Effective electron mass and shear modulus of crystals that contain oxygen

Below are the effective electron mass and shear modulus for 13 crystals that contain oxygen. All values were calculated with PBEsol using Quantum ESPRESSO 7.5.

| crystal | electron mass (mₑ) | shear modulus (GPa) |
|---|---|---|
| NaTaO2 (P6_3/mmc) | 3.1 | 114.0 |
| Cs3NbO8 (I-42m) | 1.7 | 11.8 |
| Hf2SiGeO8 (I-4) | 1.2 | 103.1 |
| Li2PdO2 (Immm) | 0.8 | 46.5 |
| CdSO4 (I-4) | 0.7 | 3.6 |
| SiCO4 (F-43m) | 0.6 | 70.5 |
| CuScO2 (R-3m) | 0.6 | 47.1 |
| Ba2LiBrO6 (Fm-3m) | 0.5 | 47.7 |
| Li2MgGeO4 (C2/m) | 0.4 | 71.5 |
| HfGeO4 (P-42_1m) | 0.4 | 113.9 |
| Mg2SiGeO6 (R3) | 0.4 | 109.9 |
| Na8S3O (Pm-3m) | 0.3 | 17.8 |
| SnO2 (P4_2/mnm) | 0.2 | 88.2 |

The shear modulus and the effective electron mass show no clear relation in this table.